**Films that contain zinc: ionisation energy and surface energy**

Below are the calculated ionisation energy and surface energy of 10 films that contain zinc. All values were obtained with PBE in Quantum ESPRESSO.

| crystal | crystal structure | film | ionisation energy (eV) | surface energy (J/m²) |
|---|---|---|---|---|
| ZnBi(001) | Pbca | 4.2 Å | 4.08 | 0.2 |
| Mg3ZnO4(100) | I4/mmm | 10.7 Å | 4.77 | 0.8 |
| Mg5ZnO6(100) | C2/m | 6.4 Å | 5.10 | 0.9 |
| HgZnTe2(11-20) | R3m | 9.1 Å | 5.13 | 0.1 |
| ZnCd3HgTe5(11-20) | R3m | 9.2 Å | 5.23 | 0.2 |
| Zn4CdTe2S3(11-20) | R3m | 8.3 Å | 5.55 | 0.2 |
| ZnIn2Se4(101) | I-42m | 15.7 Å | 5.76 | 0.4 |
| ZnHgS2(11-20) | R3m | 6.0 Å | 5.91 | 0.3 |
| MgZn2CdS4(11-20) | P3m1 | 7.9 Å | 6.16 | 0.4 |
| Zn3SO2(110) | Cmc2_1 | 5.2 Å | 6.28 | 0.5 |

The surface energy and the ionisation energy show no clear relation in this table. The highest surface energy in the table belongs to Mg5ZnO6(100), at 0.9 J/m². The lowest surface energy belongs to HgZnTe2(11-20), at 0.1 J/m².